## Point defects in crystals that contain titanium: maximum shift of a host atom, outward shift of the neighbours and density of states near the Fermi level

Here are maximum shift of a host atom, outward shift of the neighbours and density of states near the Fermi level for 9 point defects in crystals that contain titanium. The calculations used PBEsol and were carried out in Quantum ESPRESSO.

| crystal | crystal structure | defect | max. shift of a host atom (Å) | mean outward shift of neighbours (Å) | DOS within 0.4 eV of the Fermi level (states/eV per atom) |
|---|---|---|---|---|---|
| Ti2TaNbC4 | R3m | Nb-on-Ti antisite (site 2 of 2), cell of 32 atoms | 0.0 | 0.02 | 0.30 |
| ScTiN2 | R-3m | Ti-on-Sc antisite, cell of 28 atoms | 0.0 | -0.04 | 0.32 |
| Ba2TiNbO6 | P4/mmm | O vacancy (next to 2 Nb), cell of 29 atoms | 0.1 | 0.04 | 0.32 |
| TiNb2VN4 | P-3m1 | Nb-on-V antisite, cell of 32 atoms | 0.1 | 0.06 | 0.51 |
| BaTi2As2O | P4/mmm | As-on-Ti antisite, cell of 24 atoms | 0.1 | 0.07 | 0.54 |
| HfTiN2 | P4/mmm | Hf-on-Ti antisite, +2% biaxial strain in the (001) plane, cell of 32 atoms | 0.1 | 0.02 | 0.38 |
| TiNbAlC | P-3m1 | Ti vacancy, cell of 31 atoms | 0.1 | 0.08 | 0.55 |
| TiWBSe | P-6m2 | W vacancy, cell of 31 atoms | 0.1 | -0.05 | 0.35 |
| Ti2VPt | Heusler | Pt vacancy, cell of 31 atoms | 0.1 | -0.15 | 1.03 |

Where the maximum shift of a host atom is larger, the density of states near the Fermi level is usually higher too. The density of states near the Fermi level ranges from 0.30 states/eV per atom for the Nb-on-Ti antisite in Ti2TaNbC4 to 1.03 states/eV per atom for the Pt vacancy in Ti2VPt.